Computed mean nearest-neighbour distance and density for crystals of three elements

Using PBEsol in CP2K, we calculated the mean nearest-neighbour distance and density of 12 crystals of three elements, and the results are listed below. For mean atomic mass, the formula is all that is needed, so this column is not a calculated property.

```
crystal                mean nearest-neighbour distance (Å)  mean atomic mass (u)  density (g/cm³)
TiWO5 (I4mm)                                          1.84                  44.5              4.3
BaSrO4 (Cmmm)                                         1.88                  48.2              5.1
AlCo3C (Pm-3m)                                        1.99                  43.2              7.2
MgZrN2 (R-3m)                                         2.24                  35.9              5.1
YNi2Ge2 (I4/mmm)                                      2.50                  70.3              7.3
SrNi2As2 (I4/mmm)                                     2.54                  71.0              6.7
Mg3PbB (Pm-3m)                                        2.55                  58.2              4.6
LiPd2Si (Heusler)                                     2.55                  62.0              8.1
AlGaPt (half-Heusler)                                 2.56                  97.3              9.3
ZrSiS (P4/nmm)                                        2.59                  50.5              5.0
CdPbSe2 (P3m1)                                        2.73                 119.4              5.9
Y2CoSn8 (P4/mmm)                                      3.05                 107.9              7.2
```

Of all entries, Y2CoSn8 has the largest mean nearest-neighbour distance at 3.05 Å, and TiWO5 has the smallest mean nearest-neighbour distance at 1.84 Å. On the whole, mean nearest-neighbour distance and mean atomic mass go together here: where the mean nearest-neighbour distance is larger, the mean atomic mass is usually higher too. Counterexample: ZrSiS, mean nearest-neighbour distance 2.59 Å, mean atomic mass 50.5 u, against SrNi2As2, mean nearest-neighbour distance 2.54 Å, mean atomic mass 71.0 u. The mean nearest-neighbour distance is larger for ZrSiS, the mean atomic mass lower. The mean nearest-neighbour distance of AlGaPt is 2.56 Å, almost the same as the 2.59 Å of ZrSiS. Their mean atomic mass values are clearly apart, though, at 97.3 u and 50.5 u.